The table lists the volume per atom and net spin moment per atom of 6 crystals that contain nitrogen. All values were calculated with PBEsol in Quantum ESPRESSO.

```
crystal             volume per atom (Å³)  net moment per atom (μB)
ZrVN2Cl (I-4m2)                   15.047                      0.00
Zr3HfCr2N6 (P-3m1)                10.989                      0.39
Fe3PdN (Pm-3m)                    10.944                      1.61
ZrHfCrN3 (P3m1)                   10.478                      0.00
V2FeCo5N2 (Fmmm)                  10.152                      0.57
HfTiCrN3 (I4mm)                    9.939                      0.35
```

The net spin moment per atom does not follow the volume per atom in any clear way. The 3 crystals that contain zirconium have a mean volume per atom of 12.171 Å³, the rest one of 10.345 Å³. The range of volume per atom runs from 9.939 Å³ for HfTiCrN3 up to 15.047 Å³ for ZrVN2Cl. The volume per atom of Zr3HfCr2N6 (10.989 Å³) is close to that of Fe3PdN (10.944 Å³). Their net spin moment per atom, however, differs clearly, at 0.39 μB against 1.61 μB.